## Table of volume per atom and density, crystals that contain lithium

This table covers 14 crystals that contain lithium. The columns give volume per atom and density, calculated with PET-OMat-S in UPET. No calculation is needed for the mean atomic mass. The formula gives it.

| crystal | structure | volume per atom (Å³) | mean atomic mass (u) | density (g/cm³) |
|---|---|---|---|---|
| LiBiTe2 | I4_1/amd | 30.16 | 117.78 | 6.5 |
| SrCa5Li3Pt3 | Cm | 28.53 | 74.51 | 4.3 |
| Na4Li2ZnGa2 | Cm | 23.90 | 34.52 | 2.4 |
| Li3As | P6/mmm | 21.71 | 23.94 | 1.8 |
| Li3Bi | P6_3/mmc | 21.23 | 57.45 | 4.5 |
| LiCd | WC type | 20.10 | 59.67 | 4.9 |
| LiMn2NiSb2 | R3m | 18.14 | 69.84 | 6.4 |
| Li2SiN2 | I4/mmm | 14.14 | 14.00 | 1.6 |
| LiCu2F5 | Cmcm | 12.52 | 28.63 | 3.8 |
| SrLi2Nb2O7 | I4/mmm | 12.33 | 33.28 | 4.5 |
| Li2MnF6 | P4_2/mnm | 10.72 | 20.31 | 3.1 |
| Li8GeO6 | P6_3cm | 9.55 | 14.94 | 2.6 |
| Li3TiAl2O6 | C2/m | 8.78 | 18.22 | 3.4 |
| Li2AlNiO4 | C2/m | 8.46 | 20.44 | 4.0 |

The volume per atom is largest for LiBiTe2 (30.16 Å³) and smallest for Li2AlNiO4 (8.46 Å³). Sorted by volume per atom, the crystals show a mostly rising mean atomic mass. A crystal with a larger volume per atom usually has a higher mean atomic mass. Li2SiN2 and Li2AlNiO4 break the trend. The volume per atom is larger for Li2SiN2 (14.14 Å³) than for Li2AlNiO4 (8.46 Å³). The mean atomic mass is lower for Li2SiN2 (14.00 u) than for Li2AlNiO4 (20.44 u).